Crystals that contain tantalum: elastic constant C13 and Young's modulus

The table holds calculated elastic constant C13 and Young's modulus for 13 crystals that contain tantalum. All runs used PBE+D3(BJ) in the unnamed code.

| crystal | structure | C13 (GPa) | Young's modulus (GPa) |
|---|---|---|---|
| Ta2W2O11 | R-3m | 27.77 | 67 |
| TaMoSe4 | P-6m2 | 18.55 | 85 |
| TaBiSe2S2 | P3m1 | 12.38 | 45 |
| TaS2 | CdI2 type | 11.24 | 95 |
| TaWSe3S | P3m1 | 10.88 | 90 |
| TaMoSe2S2 | P-6m2 | 10.80 | 88 |
| TaSe2 | P6_3/mmc | 9.60 | 68 |
| TaNbW2Se4S4 | P-6m2 | 9.54 | 93 |
| TaWSeS3 | P3m1 | 9.02 | 95 |
| HfTaSeS3 | P3m1 | 8.94 | 79 |
| TaMoS4 | P-6m2 | 8.52 | 91 |
| TaWS4 | P-3m1 | 7.71 | 94 |
| TaF5 | I4/m | 3.88 | 38 |

I note that TaSe2 and TaNbW2Se4S4 are close in elastic constant C13, 9.60 GPa versus 9.54 GPa, yet far apart in Young's modulus, 68 GPa versus 93 GPa. There is no evident trend connecting the elastic constant C13 with the Young's modulus in these data. For the 9 entries that contain sulfur, the mean Young's modulus comes to 86 GPa. For the others it is 64 GPa.